**Crystals of three elements: minimum direct gaps**

For 14 crystals of three elements we ran HSEsol calculations in VASP 6.6.1. The table shows the resulting minimum direct gaps. Before running these calculations, we relaxed all structures with PBE+D3(BJ). The mean atomic mass in the table is not a calculated result. It follows directly from the formula.

<table>
<tr><th>crystal</th><th>structure</th><th>mean atomic mass (u)</th><th>minimum direct gap (eV)</th></tr>
<tr><td>Bi2I5Br</td><td>Cm</td><td>141.5</td><td>2.8</td></tr>
<tr><td>CdHgBr4</td><td>P-4m2</td><td>105.4</td><td>2.7</td></tr>
<tr><td>ScAuBr4</td><td>C2/m</td><td>93.6</td><td>1.9</td></tr>
<tr><td>MoTeS</td><td>P6_3mc</td><td>85.2</td><td>1.8</td></tr>
<tr><td>CaCdBr4</td><td>C2/m</td><td>78.7</td><td>4.1</td></tr>
<tr><td>GeAsSe</td><td>Pnna</td><td>75.5</td><td>2.0</td></tr>
<tr><td>Sn2SeS3</td><td>Pm</td><td>68.8</td><td>1.8</td></tr>
<tr><td>WMo3S8</td><td>Imm2</td><td>60.7</td><td>2.1</td></tr>
<tr><td>Zn2PCl</td><td>P3m1</td><td>49.3</td><td>0.3</td></tr>
<tr><td>CaCdCl4</td><td>C2/m</td><td>49.0</td><td>5.1</td></tr>
<tr><td>AlInS3</td><td>Cm</td><td>47.6</td><td>2.7</td></tr>
<tr><td>VOF3</td><td>P2_1/c</td><td>24.8</td><td>5.2</td></tr>
<tr><td>VOF3</td><td>P-42_1m</td><td>24.8</td><td>5.1</td></tr>
<tr><td>B4PN3</td><td>P-6m2</td><td>14.5</td><td>0.4</td></tr>
</table>

The minimum direct gap ranges from 0.3 eV for Zn2PCl up to 5.2 eV for VOF3 (P2_1/c). In this table there is no clear relation between minimum direct gap and mean atomic mass. Averaged over the 3 crystals that contain cadmium, the minimum direct gap is 4.0 eV, compared with 2.4 eV for the rest.